The table holds 6 point defects in crystals that contain silicon with their maximum shift of a host atom and outward shift of the neighbours, all calculated with CHGNet 0.3.0+D3(BJ) using the chgnet package.

\begin{tabular}{lrrrr}
\hline
crystal & crystal structure & defect & max. shift of a host atom (Å) & mean outward shift of neighbours (Å) \\
\hline
BaTlSiH & P3m1 & Ba vacancy, cell of 35 atoms & 0.3 & -0.18 \\
ZnSiO3 & R32 & Si vacancy, cell of 39 atoms & 0.3 & 0.20 \\
Si2CO6 & C2 & Si-on-C antisite, cell of 36 atoms & 0.2 & 0.21 \\
NaLiSiH6 & F-43m & H vacancy, cell of 35 atoms & 0.2 & 0.21 \\
ZrHfSi2O8 & I-4m2 & Si vacancy (site 2 of 2), cell of 47 atoms & 0.2 & 0.16 \\
SiGe5N8 & Pm & N vacancy (site 3 of 8), cell of 27 atoms & 0.0 & 0.01 \\
\hline
\end{tabular}

I find no clear relation between the outward shift of the neighbours and the maximum shift of a host atom in this table. Taking only the 3 crystals that contain oxygen, I get a mean outward shift of the neighbours of 0.19 Å. The others give 0.01 Å.